Calculated distance to the site's neighbours and density of states near the Fermi level of point defects in crystals that contain tungsten

The table lists the distance to the site's neighbours and density of states near the Fermi level of 8 point defects in crystals that contain tungsten, calculated with r2SCAN in the unnamed plane-wave code.

| crystal | crystal structure | defect | mean distance to neighbours (Å) | DOS within 0.4 eV of the Fermi level (states/eV per atom) |
|---|---|---|---|---|
| W2Mo3Si3 | Ibam | 8.33% Bi | 2.7164 | 0.6 |
| W | bcc | 3.12% Nb | 2.7620 | 0.4 |
| W2B | I4/mcm | Nb-doped, cell of 24 atoms | 2.7814 | 0.5 |
| WB2 | P6_3/mmc | Al-doped, cell of 48 atoms | 1.9150 | 0.3 |
| WMo2 | CdI2 type | Ta-doped, cell of 27 atoms | 2.7564 | 0.5 |
| Ta15W | Pm-3m | Nb-doped, cell of 32 atoms | 2.8824 | 1.2 |
| W4Si5Ge3 | Amm2 | As-doped, cell of 24 atoms | 2.6936 | 0.2 |
| Pt3W | I4/mmm | 11.1% Re | 2.7808 | 0.6 |

The largest distance to the site's neighbours in the table belongs to Nb-doped Ta15W (2.8824 Å), the smallest to Al-doped WB2 (1.9150 Å). Density of states near the Fermi level and distance to the site's neighbours tend to rise together in this table. W2Mo3Si3 with 8.33% Bi and W with 3.12% Nb do not fit. The density of states near the Fermi level is higher for W2Mo3Si3 with 8.33% Bi (0.6 states/eV per atom against 0.4 states/eV per atom), while the distance to the site's neighbours of W2Mo3Si3 with 8.33% Bi is smaller (2.7164 Å against 2.7620 Å).